We calculated the transverse speed of sound, Poisson's ratio, density and longitudinal speed of sound of 19 crystals of two elements with LDA, using GPAW. The results are collected in the table.

```
crystal               transverse speed of sound (km/s)  Poisson's ratio  density (g/cm³)  longitudinal speed of sound (km/s)
SiSe2 (I-42d)                                      1.9           0.2504             4.23                                3.37
ZnTe (rock salt)                                   2.0           0.3176             7.36                                3.88
LiIn (CsCl type)                                   2.1           0.2464             5.67                                3.63
WSe3 (ReO3 type)                                   2.3           0.3352             6.12                                4.66
SnSe (rock salt)                                   2.3           0.2584             6.47                                4.07
ScSb (rock salt)                                   2.6           0.2788             5.87                                4.74
GeTe (rock salt)                                   2.7           0.1838             6.66                                4.33
TiC (zinc blende)                                  2.9           0.4153             3.96                                7.57
MgS (zinc blende)                                  3.0           0.3617             2.14                                6.37
WMo (CsCl type)                                    3.1           0.2984            15.31                                5.77
Li5Mg3 (Cmmm)                                      3.2           0.2908             1.18                                5.89
TaP (I4_1md)                                       3.3           0.2692            11.59                                5.83
AlAs (Pa-3)                                        3.3           0.2504             4.13                                5.72
NbMo3 (P4/mmm)                                     3.4           0.3108            10.24                                6.40
GeS (rock salt)                                    3.5           0.2071             4.71                                5.70
Be2Ge (antifluorite)                               3.7           0.2693             4.05                                6.63
Mg2Ge (antifluorite)                               3.7           0.1829             3.24                                6.01
ZrO2 (fluorite)                                    4.3           0.3066             6.52                                8.13
NbC (rock salt)                                    5.4           0.2185             8.09                                8.93
```

The highest Poisson's ratio in the table was found for TiC, at 0.4153. The lowest Poisson's ratio was that of Mg2Ge, at 0.1829. We found no clear connection between the Poisson's ratio and the longitudinal speed of sound of these crystals. Averaged over the 4 crystals that contain germanium, the Poisson's ratio was 0.2108. For the remaining crystals the mean was 0.2939.

With LDA, volumes usually come out slightly too small and densities slightly too high.